### A table of crystals of three elements and their mean nearest-neighbour distance, density and formation energy

For a first look at crystals of three elements, the table shows the mean nearest-neighbour distance, density and formation energy of 11 of them, as calculated with PBE in SIESTA 5.4.2. Unlike the other columns, the mean atomic mass is not calculated from the crystal structure but from the formula alone.

| crystal | structure | mean nearest-neighbour distance (Å) | density (g/cm³) | mean atomic mass (u) | formation energy (eV/atom) |
|---|---|---|---|---|---|
| In3Ag5O4 | Cmmm | 2.3542 | 7.4 | 79.0 | -0.46 |
| LiNi6P4 | P-6m2 | 2.2959 | 6.1 | 43.9 | -0.54 |
| MgZnSe2 | R3m | 2.5153 | 4.1 | 61.9 | -0.97 |
| ZrTiSi2 | Pmmn | 2.6322 | 4.8 | 48.8 | -0.57 |
| V2ZnO4 | I4_1/amd | 1.9895 | 5.1 | 33.0 | -2.15 |
| Al6Cu5Ir | Pmmm | 2.5871 | 6.9 | 56.0 | -0.32 |
| MgSiN2 | R-3m | 2.0081 | 3.8 | 20.1 | -1.05 |
| Hg6SeS5 | C2/m | 2.7337 | 9.3 | 120.2 | -0.40 |
| HfWO4 | Pc | 2.0601 | 10.5 | 71.1 | -2.54 |
| Cu2AuSn | Heusler | 2.7763 | 11.2 | 110.7 | 0.03 |
| LiYSi | P-62m | 2.7934 | 3.4 | 41.3 | -0.64 |

The density runs from 3.4 g/cm³ for LiYSi up to 11.2 g/cm³ for Cu2AuSn. As a general tendency, the mean atomic mass is higher where the density is higher. Here is one case that does not fit: the density is 6.1 g/cm³ for LiNi6P4 and 4.1 g/cm³ for MgZnSe2, while the mean atomic mass is 43.9 u for LiNi6P4 and 61.9 u for MgZnSe2, so LiNi6P4 has the lower mean atomic mass of the two. MgZnSe2 has the heavier atoms but also the larger volume per atom, 25.338 Å³ compared with 11.963 Å³ for LiNi6P4. The extra room explains why MgZnSe2 ends up the less dense of the two. We can split the table into two groups: 3 crystals that contain silicon, with a mean density of 4.0 g/cm³, and the rest, with a mean of 7.6 g/cm³.